Below are 9 point defects in crystals that contain phosphorus with their substitution energy and maximum gap near the Fermi level. All values were calculated with PBEsol in CP2K.

| crystal | crystal structure | defect | substitution energy (eV) | max. gap near the Fermi level (eV) |
|---|---|---|---|---|
| Al3Ga2InP6 | Cm | Zn-doped, cell of 36 atoms | 1.1 | 1.332 |
| AlIn3P4 | P-43m | Si-doped, cell of 32 atoms | 1.8 | 0.971 |
| ZnSnP2 | I-42d | Lu-doped, cell of 40 atoms | -0.7 | 0.855 |
| Ga3AsP2 | Cmc2_1 | Cd-doped, cell of 24 atoms | 1.3 | 0.767 |
| InP | zinc blende | Lu-doped, cell of 32 atoms | -1.2 | 0.696 |
| Al7Sb3As2P2 | R3m | Ge-doped, cell of 42 atoms | 1.5 | 0.530 |
| Ga5In2P7 | Imm2 | Pb-doped, cell of 28 atoms | 1.7 | 0.511 |
| Al3SbAsP | P3m1 | Si-doped, +2.4% biaxial strain in the (0001) plane, cell of 24 atoms | 0.8 | 0.503 |
| Cs4CdAsP | R3m | Bi-doped, cell of 28 atoms | 0.6 | 0.281 |

The substitution energy does not follow the maximum gap near the Fermi level in any clear way in this set. The substitution energy ranges from -1.2 eV for Lu-doped InP up to 1.8 eV for Si-doped AlIn3P4.

All defects here are neutral, with energies given for exchange of atoms with the pure elements.